## Density, density of states near the Fermi level and volume per atom in a set of crystals that contain molybdenum

Using SIESTA 5.4.2 with vdW-DF, we calculated the density, density of states near the Fermi level and volume per atom for 8 crystals that contain molybdenum. The table shows what came out. Note for the mean atomic mass: it comes from the formula alone, not from the calculations.

```
crystal                    density (g/cm³)  DOS within 0.2 eV of the Fermi level (states/eV per atom)  mean atomic mass (u)  volume per atom (Å³)
TaW2Mo (Pmmm)                         15.8                                                        0.4                161.15                 16.92
WMoO5 (Amm2)                           6.2                                                        0.3                 51.40                 13.78
NbMoCN (R3m)                           7.9                                                        0.4                 53.72                 11.30
TiCu2Mo (Pmn2_1)                       7.7                                                        1.2                 67.73                 14.63
CaMoO3 (cubic perovskite)              4.8                                                        0.4                 36.80                 12.76
TaW2Mo (F-43m)                        15.9                                                        0.4                161.15                 16.88
Co3Mo (Cu3Au type)                     9.5                                                        0.9                 68.19                 11.93
Nb3W4Mo (Cmm2)                        13.4                                                        0.6                138.75                 17.25
```

- Nb3W4Mo has the largest volume per atom here, 17.25 Å³, while NbMoCN has the smallest volume per atom, 11.30 Å³.
- The volume per atom and the mean atomic mass mostly rise together here.
- Not every pair fits. WMoO5 has a volume per atom of 13.78 Å³ and Co3Mo one of 11.93 Å³, so the volume per atom of WMoO5 is larger, but the mean atomic mass of WMoO5 is lower: 51.40 u, compared with 68.19 u for Co3Mo.
- We find a further case in CaMoO3 and NbMoCN. With 12.76 Å³, the volume per atom of CaMoO3 is larger than the 11.30 Å³ of NbMoCN, yet the mean atomic mass of CaMoO3, 36.80 u, is lower than that of NbMoCN, 53.72 u.
- Among the crystals that contain tungsten, 4 in all, the mean volume per atom is 16.21 Å³, while the remaining crystals average 12.66 Å³.